Young's modulus and volume per atom across crystals of space group P2

Here you will find 11 crystals of space group P2, each with its Young's modulus and volume per atom as calculated in the unnamed code at the PBEsol level.

| crystal | Young's modulus (GPa) | volume per atom (Å³) |
|---|---|---|
| Si3SnO8 | 382.7 | 8.70 |
| Ta3Mo3CN5 | 577.6 | 10.32 |
| Ta3Mo3C4N2 | 563.1 | 10.52 |
| Ta3Mo3C5N | 519.7 | 10.62 |
| ZrHfTiGeO8 | 141.2 | 12.48 |
| TiNbWSi6 | 360.4 | 13.80 |
| HfTiWSi6 | 326.7 | 14.21 |
| ZrTaVSi6 | 318.5 | 14.34 |
| Zr2Si3GeO12 | 64.6 | 15.04 |
| Cd2TeSe | 44.2 | 27.32 |
| Hg2TeSe | 37.4 | 27.60 |

A larger volume per atom tends to come with a lower Young's modulus in this table. Ta3Mo3C4N2 and Si3SnO8 go against this: Ta3Mo3C4N2 has a volume per atom of 10.52 Å³ and Si3SnO8 one of 8.70 Å³, but the Young's modulus is 563.1 GPa for Ta3Mo3C4N2 and 382.7 GPa for Si3SnO8, so that of Ta3Mo3C4N2 is higher. Looking at the volume per atom, Si3SnO8 is at the low end of the table with 8.70 Å³ and Hg2TeSe at the high end with 27.60 Å³.

Not every crystal here has necessarily been made. Calculations like these cannot tell which ones can be, and some exist only on paper.